Calculated maximum gap near the Fermi level and maximum atomic spin moment for point defects in crystals that contain oxygen

This table covers 16 point defects in crystals that contain oxygen. It gives their maximum gap near the Fermi level and maximum atomic spin moment, calculated with PBEsol. The program was VASP.

```
crystal,crystal structure,defect,max. gap near the Fermi level (eV),max. spin moment of an atom (μB)
YAlO3,R-3c,12.5% Cd,4.452,0.11
Al2O3,R-3c,"Zn-doped, cell of 40 atoms",5.430,0.12
HfGeO4,F-43m,"Ga-doped, cell of 24 atoms",4.180,0.19
CsAlO2,Fd-3m,"Sn-doped, cell of 32 atoms",2.774,0.20
HfO2,Pca2_1,"La-doped, cell of 24 atoms",4.179,0.21
Al2GaInO6,P-3m1,"Cd-doped, cell of 40 atoms",2.068,0.22
AlInCdO4,Cm,"In vacancy, −1.6% biaxial strain in the (11-20) plane, cell of 27 atoms",1.254,0.36
GaInO3,R3c,"In vacancy, cell of 39 atoms",1.583,0.39
LaYNb2O8,C2,"La-on-Nb antisite (site 2 of 2), cell of 24 atoms",2.720,0.40
Ba2ZrHfO6,P4/mmm,"F interstitial, cell of 31 atoms",2.868,0.45
ZrO2,I4_1/amd,"N-doped, cell of 30 atoms",2.462,0.49
HfTiV2O8,Cm,"V vacancy (5-fold site), cell of 35 atoms",1.466,0.65
NaCuO,I4/mmm,"Ni-doped, cell of 36 atoms",0.722,0.75
Ba2TiMnO6,Fm-3m,"Pb-doped, cell of 40 atoms",0.877,2.58
MgZnO2,P3m1,"Mn-doped, +3% biaxial strain in the (0001) plane, cell of 36 atoms",0.727,4.31
ZrMn2SnO6,R3,"Sb-doped, cell of 40 atoms",0.615,4.33
```

As a rule, the maximum atomic spin moment is smaller where the maximum gap near the Fermi level is larger. The rule is not strict. Not every pair fits. For the F interstitial in Ba2ZrHfO6 the maximum gap near the Fermi level is 2.868 eV and the maximum atomic spin moment is 0.45 μB. For Cd-doped Al2GaInO6 they are 2.068 eV and 0.22 μB. The maximum atomic spin moment of the F interstitial in Ba2ZrHfO6 is larger, although its maximum gap near the Fermi level is larger. N-doped ZrO2 is also an exception. Its maximum gap near the Fermi level is larger than that of the In vacancy in AlInCdO4, 2.462 eV against 1.254 eV. Yet its maximum atomic spin moment is larger: 0.49 μB against 0.36 μB. Of all entries, Zn-doped Al2O3 has the largest maximum gap near the Fermi level: 5.430 eV. At the other end is Sb-doped ZrMn2SnO6, with 0.615 eV. The maximum gap near the Fermi level is almost equal for Ni-doped NaCuO (0.722 eV) and Mn-doped MgZnO2 (0.727 eV). The maximum atomic spin moment is not: 0.75 μB against 4.31 μB.